**Computed band gaps for a set of crystals that contain lead**

For 7 crystals that contain lead, the band gaps were calculated with r2SCAN using GPAW 26.7.0, and the results are given below. The geometries are those obtained from an earlier relaxation with PBEsol. The mean atomic mass listed in the table follows from the formula of each crystal rather than from the computed results.

```
crystal     structure  band gap (eV)  mean atomic mass (u)
BaHf2PbO6        Amm2           4.20                  79.8
CaZrTiPbO6       Amm2           3.06                  48.2
ZrTiPb2O6        Pmm2           2.66                  64.9
PbTiO3           Amm2           2.21                  60.6
SnPbSe2          R-3m           0.00                 121.0
La2MgPb      P6_3/mmc           0.00                 127.3
PbSnS2           R-3m           0.00                  97.5
```

The average band gap differs between the 4 crystals that contain oxygen (3.03 eV) and the rest of the table (0.00 eV). In general, a larger band gap goes with a lower mean atomic mass in this table, although the relation does not hold for every pair. An exception to this tendency is BaHf2PbO6: its band gap is larger than that of PbTiO3 (4.20 eV against 2.21 eV), yet its mean atomic mass is higher (79.8 u against 60.6 u).